Below, density of states near the Fermi level and formation energy for 10 crystals that contain ruthenium. All of it was calculated in the unnamed code at the r2SCAN level.

| crystal | DOS within 0.2 eV of the Fermi level (states/eV per atom) | formation energy (eV/atom) |
|---|---|---|
| Nb2CuRu (Cmmm) | 0.8 | −0.08 |
| AgIrRuMo (P3m1) | 0.7 | 0.19 |
| TiRu2MoN4 (P3m1) | 0.7 | −0.21 |
| Ti3Ru2Mo (P4/mmm) | 0.7 | −0.58 |
| Ti3AlRu2 (P4/mmm) | 0.6 | −0.67 |
| ZrRuN2 (P-3m1) | 0.6 | −0.52 |
| Al7Ru (Cmmm) | 0.4 | −0.20 |
| ThGa2Ru2 (I4/mmm) | 0.4 | −0.57 |
| ZrHfRuN3 (P3m1) | 0.3 | −1.19 |
| Ba2ZrRuO6 (Fm-3m) | 0.3 | −2.83 |

Looking at formation energy, the range runs from −2.83 eV/atom for Ba2ZrRuO6 up to 0.19 eV/atom for AgIrRuMo. A higher density of states near the Fermi level usually comes with a higher formation energy here, with some exceptions. Ti3Ru2Mo breaks this: its density of states near the Fermi level is higher than that of Al7Ru, 0.7 states/eV per atom against 0.4 states/eV per atom, yet its formation energy is lower, −0.58 eV/atom against −0.20 eV/atom.

Calculations like these do not tell us whether all of these crystals can actually be made. Some of them exist only on paper.